Below, 18 cadmium-doped crystals are listed together with their distance to the site's neighbours and change in volume per atom. All values were computed in MACE 0.3.16 with MACE-MPA-0.

```
crystal       crystal structure                                                                defect  mean distance to neighbours (Å)  change in volume (%)
Ca3PbO                    Pm-3m                                            Cd-doped, cell of 40 atoms                             3.44                 -0.01
MgIn3                    I4/mmm                                            Cd-doped, cell of 36 atoms                             3.27                 -0.36
Na4Ag4Te2SeS               I4mm                                            Cd-doped, cell of 24 atoms                             3.09                  2.41
Li7Sn2                     Cmmm                                            Cd-doped, cell of 36 atoms                             3.08                  1.27
Ti2GaC                 P6_3/mmc                                            Cd-doped, cell of 32 atoms                             3.00                  1.31
Au                          hcp                                            Cd-doped, cell of 36 atoms                             2.95                  0.35
Al                          hcp                                            Cd-doped, cell of 48 atoms                             2.92                  1.03
Cu2HgSiTe4                I-42m                                            Cd-doped, cell of 32 atoms                             2.85                  2.32
InIr3                Cu3Au type                                            Cd-doped, cell of 32 atoms                             2.80                 -0.26
ScTlS2                 P6_3/mmc    Cd-doped, +1% biaxial strain in the (0001) plane, cell of 32 atoms                             2.70                  0.39
AlInAs2                    Ima2                                            Cd-doped, cell of 32 atoms                             2.65                  1.92
MgNiH2                   P4/mmm     Cd-doped, +1% biaxial strain in the (001) plane, cell of 32 atoms                             2.60                  2.76
AlBiO3                      R3c                                            Cd-doped, cell of 40 atoms                             2.42                 -1.72
Li2TaNbO6                    R3                                            Cd-doped, cell of 40 atoms                             2.34                  2.94
ZrO2                   P4_2/nmc                                            Cd-doped, cell of 48 atoms                             2.26                  2.20
GaN                    wurtzite  Cd-doped, +4.5% biaxial strain in the (0001) plane, cell of 36 atoms                             2.24                  0.61
AlGa2In3N6                   Cm                                            Cd-doped, cell of 36 atoms                             2.21                  0.55
AlGaCu2O4                 P-3m1    Cd-doped, −3% biaxial strain in the (0001) plane, cell of 32 atoms                             2.05                  1.42
```

Within this set, the change in volume per atom gives no useful indication of the distance to the site's neighbours. The largest change in volume per atom in the table belongs to Cd-doped Li2TaNbO6 (2.94 %), the smallest change in volume per atom to Cd-doped AlBiO3 (-1.72 %).